## Calculated formation energy and mean nearest-neighbour distance for crystals of space group Pmma

This table holds calculated values of formation energy and mean nearest-neighbour distance for 8 crystals of space group Pmma. The calculations used SevenNet-l3i5 and were run in SevenNet. The mean atomic mass listed here is derived from the formula rather than calculated.

```
crystal,mean atomic mass (u),formation energy (eV/atom),mean nearest-neighbour distance (Å)
CuAuSn2,124.48,-0.084,2.73
CuW,123.69,0.332,2.61
Li2BiSbTe4,106.88,-0.409,2.97
NbRh,97.91,-0.397,2.77
LiW,95.39,0.625,2.58
Pd2SiGe,78.39,-0.401,2.51
WMoN2,76.95,-0.332,2.19
KLaZr2O6,45.64,-3.163,2.20
```

As the mean nearest-neighbour distance grows, the mean atomic mass tends to grow with it, though not in every case. An exception appears between Li2BiSbTe4 (mean nearest-neighbour distance 2.97 Å, mean atomic mass 106.88 u) and CuAuSn2 (mean nearest-neighbour distance 2.73 Å, mean atomic mass 124.48 u). The mean nearest-neighbour distance is larger for Li2BiSbTe4, but its mean atomic mass is lower. A further exception is NbRh: its mean nearest-neighbour distance of 2.77 Å is larger than the 2.61 Å of CuW, yet its mean atomic mass (97.91 u) is lower than that of CuW (123.69 u). Of all entries, Li2BiSbTe4 has the largest mean nearest-neighbour distance, 2.97 Å, and WMoN2 the smallest, 2.19 Å.